### Table of ionisation energy and minimum direct gap for films with (110) faces

This memo covers 17 films with (110) faces. For each one the table gives the ionisation energy and minimum direct gap, calculated with LDA in GPAW. I did not relax the structures in this step. They had been relaxed with PBEsol beforehand.

| crystal | crystal structure | film | ionisation energy (eV) | minimum direct gap (eV) |
|---|---|---|---|---|
| SiGeO4(110) | C222_1 | 15.0 Å | 8.55 | 4.18 |
| InAs(110) | zinc blende | 4.3 Å | 5.28 | 1.47 |
| GaN(110) | zinc blende | 11.1 Å | 6.13 | 1.70 |
| Hg5Te3Se2(110) | – | 12 Å, Se at the surface | 5.28 | 0.22 |
| Na2Mg2SbAs(110) | Pmma | 6.7 Å | 4.44 | 0.57 |
| Mg2Sn(110) | antifluorite | 9.5 Å | 3.92 | 0.30 |
| GaCuSe2(110) | I-42d | 7.9 Å | 5.17 | 1.06 |
| In2Tl3I5(110) | – | 15 Å, In at the surface | 5.19 | 1.28 |
| MgCdTe2(110) | I-42d | 4.6 Å | 5.84 | 2.48 |
| BaPbTe2(110) | – | 10 Å, Pb at the surface | 5.52 | 0.83 |
| Be5Sn5Sb4P6(110) | – | 10 Å, Sb at the surface | 4.80 | 0.58 |
| ZnBeO2(110) | I-42d | 4.5 Å | 6.63 | 2.86 |
| SnO2(110) | rutile | 6.7 Å | 7.93 | 1.08 |
| SiC(110) | zinc blende | 6.2 Å, H-capped | 5.33 | 2.37 |
| CdSe(110) | zinc blende | 17.2 Å | 5.85 | 0.84 |
| Cd2As2O7(110) | C2/m | 16.4 Å | 7.54 | 1.99 |
| GaAgSe2(110) | I-42d | 6.3 Å | 5.95 | 1.35 |

Of all entries, SiGeO4(110) shows the highest ionisation energy (8.55 eV), while Mg2Sn(110) shows the lowest ionisation energy (3.92 eV). Sorting the table by minimum direct gap puts most crystals in a similar order by ionisation energy, so a larger minimum direct gap usually means a higher ionisation energy. Not every crystal fits. Compared with SnO2(110), MgCdTe2(110) has a larger minimum direct gap (2.48 eV versus 1.08 eV) but a lower ionisation energy (5.84 eV versus 7.93 eV). Mean ionisation energy: 7.66 eV for the 4 crystals that contain oxygen, 5.28 eV for the others. The minimum direct gap of GaCuSe2(110), 1.06 eV, is close to that of SnO2(110), 1.08 eV. Their ionisation energies are not close: 5.17 eV for GaCuSe2(110) and 7.93 eV for SnO2(110).